The following 13 crystals of space group Pmmm that contain oxygen are shown with maximum atomic spin moment and lattice parameter a. The calculations used PBEsol and were run in VASP. The mean atomic mass needs no calculation. The formula alone fixes it.

| crystal | max. spin moment of an atom (μB) | mean atomic mass (u) | a (Å) |
|---|---|---|---|
| Cd4Fe4CO | 2.8 | 70.10 | 4.061 |
| Hf3VO8 | 1.1 | 59.53 | 3.504 |
| Ba2FeSnO6 | 3.2 | 54.52 | 4.045 |
| Ba2CaFeO4 | 2.9 | 54.32 | 3.734 |
| Ba2LaCo3O7 | 2.0 | 54.03 | 3.844 |
| Hf2TiNbO8 | 0.3 | 52.15 | 3.111 |
| HfTi2TaO8 | 0.3 | 48.60 | 3.056 |
| HfNbV2O8 | 1.4 | 41.77 | 3.038 |
| Ti2TaVO8 | 1.3 | 37.97 | 2.962 |
| Zr2TiNbO8 | 0.3 | 37.60 | 3.139 |
| SrCaMn2O5 | 3.2 | 35.29 | 3.655 |
| CaMnO2 | 4.4 | 31.75 | 3.236 |
| NbVCr2O8 | 2.5 | 31.32 | 2.944 |

Most pairs of crystals follow one pattern. The one with the higher mean atomic mass also has the larger lattice parameter a. Not every pair fits. For Hf2TiNbO8 the mean atomic mass is 52.15 u, for SrCaMn2O5 it is 35.29 u, so Hf2TiNbO8 has the higher mean atomic mass. Its lattice parameter a, 3.111 Å, is still smaller than that of SrCaMn2O5, 3.655 Å. The lattice parameter a is largest for Cd4Fe4CO (4.061 Å) and smallest for NbVCr2O8 (2.944 Å). The 3 crystals that contain iron have a mean lattice parameter a of 3.947 Å. The rest average 3.249 Å.